Calculations with PBE+D3(BJ) in the unnamed code were carried out for 10 crystals of two elements, and the resulting minimum direct gap and refractive index are tabulated below.

| crystal | structure | minimum direct gap (eV) | long-wavelength refractive index |
|---|---|---|---|
| BAs | zinc blende | 3.3 | 3.121 |
| SbI3 | R-3 | 2.0 | 2.750 |
| V2O5 | Pmmn | 2.1 | 2.328 |
| CdCl2 | R-3m | 3.7 | 1.860 |
| AsCl5 | P2_1/c | 1.5 | 1.768 |
| PbF4 | I4/mmm | 2.2 | 1.726 |
| MgCl2 | R-3m | 5.6 | 1.697 |
| CaCl2 | R-3m | 5.6 | 1.678 |
| SnF4 | I4/mmm | 3.4 | 1.565 |
| KF | rock salt | 6.2 | 1.409 |

At one end of the range lies KF, whose minimum direct gap of 6.2 eV is the largest in the table. At the other end lies AsCl5, with 1.5 eV. The refractive index and the minimum direct gap are seen to move in opposite directions in most cases, so that crystals with a higher refractive index tend to show a smaller minimum direct gap. Exceptions do occur. For BAs, a refractive index of 3.121 is found together with a minimum direct gap of 3.3 eV, and for AsCl5, a refractive index of 1.768 together with a minimum direct gap of 1.5 eV. Thus BAs has the higher refractive index, but its minimum direct gap is larger. With refractive index values of 1.726 and 1.697, PbF4 and MgCl2 are nearly matched, but the minimum direct gap of PbF4 (2.2 eV) differs clearly from that of MgCl2 (5.6 eV).